Listed below are the change in volume per atom, density of states near the Fermi level and distance to the site's neighbours of 9 silicon-doped crystals that contain niobium, as calculated using r2SCAN and the unnamed code.

```
crystal	crystal structure	defect	change in volume (%)	DOS within 0.4 eV of the Fermi level (states/eV per atom)	mean distance to neighbours (Å)
Nb2GaC	P6_3/mmc	Si-doped, cell of 32 atoms	-0.5	0.4	2.96
Nb	bcc	Si-doped, cell of 32 atoms	-1.2	1.2	2.83
NbAl10Mo	R-3	Si-doped, cell of 48 atoms	-0.5	0.2	2.78
NbAl2Ni	I-4m2	Si-doped, cell of 36 atoms	-0.5	0.8	2.72
NbAlRu2	Heusler	Si-doped, cell of 32 atoms	-0.6	0.3	2.64
TaNbP2	Cm	Si-doped, cell of 36 atoms	0.3	0.3	2.57
TaNbC2	R-3m	Si-doped, cell of 28 atoms	3.7	0.3	2.43
Nb4C3	R-3m	Si-doped, cell of 28 atoms	3.4	0.4	2.42
Nb5C2N3	P-6m2	Si-doped, cell of 40 atoms	2.5	0.4	2.40
```

The largest change in volume per atom in the table is that of Si-doped TaNbC2, at 3.7 %, whereas Si-doped Nb, at -1.2 %, has the smallest. The distance to the site's neighbours tends to be smaller where the change in volume per atom is larger, although the trend is not strict.

An exception is Si-doped Nb2GaC: its change in volume per atom (-0.5 %) is larger than that of Si-doped NbAlRu2 (-0.6 %), yet its distance to the site's neighbours (2.96 Å) is larger than that of Si-doped NbAlRu2 (2.64 Å). For the 4 crystals that contain carbon, the mean change in volume per atom amounts to 2.3 %. The remaining crystals average -0.5 %.